# Calculated defect formation energy, maximum gap near the Fermi level and maximum atomic spin moment of zinc vacancies

Below are 10 zinc vacancies with their defect formation energy, maximum gap near the Fermi level and maximum atomic spin moment, each calculated with PBEsol using VASP 6.6.1.

| crystal | crystal structure | defect | defect formation energy (eV) | max. gap near the Fermi level (eV) | max. spin moment of an atom (μB) |
|---|---|---|---|---|---|
| ZnN2O6 | Pa-3 | Zn vacancy, cell of 35 atoms | 5.403 | 3.2 | 0.10 |
| Zn2SnO4 | spinel | Zn vacancy, cell of 27 atoms | 5.649 | 0.4 | 0.15 |
| Mg3Zn2O5 | C2/m | Zn vacancy, cell of 29 atoms | 4.698 | 2.9 | 0.20 |
| MgZnS2 | P-4m2 | Zn vacancy, +1.5% biaxial strain in the (001) plane, cell of 31 atoms | 4.659 | 2.4 | 0.20 |
| MgZnO2 | P3m1 | Zn vacancy, +2% biaxial strain in the (0001) plane, cell of 35 atoms | 5.693 | 1.9 | 0.22 |
| LiNbZnO4 | P4_122 | Zn vacancy, cell of 27 atoms | 6.381 | 3.3 | 0.25 |
| ZnCdSnO4 | Imma | Zn vacancy, cell of 27 atoms | 5.487 | 0.7 | 0.29 |
| MgZn3O4 | I-42m | Zn vacancy (site 2 of 2), cell of 31 atoms | 5.676 | 1.3 | 0.32 |
| ZnGa2O4 | spinel | Zn vacancy, cell of 27 atoms | 6.540 | 2.4 | 0.36 |
| ScZnInO4 | R3m | Zn vacancy, cell of 27 atoms | 5.837 | 1.9 | 0.42 |

Of all entries, the Zn vacancy in ZnGa2O4 has the highest defect formation energy (6.540 eV) and the Zn vacancy in MgZnS2 the lowest defect formation energy (4.659 eV). The table shows a tendency for the defect formation energy to be higher when the maximum atomic spin moment is larger.

The Zn vacancy in MgZnS2 runs against this trend. Its maximum atomic spin moment is larger than that of the Zn vacancy in ZnN2O6 (0.20 μB against 0.10 μB), yet its defect formation energy is lower (4.659 eV against 5.403 eV). A mean defect formation energy of 5.181 eV holds for the 4 crystals that contain magnesium, against 5.883 eV for the rest. All defects carry no charge. Their energies assume that atoms are exchanged with the pure elements.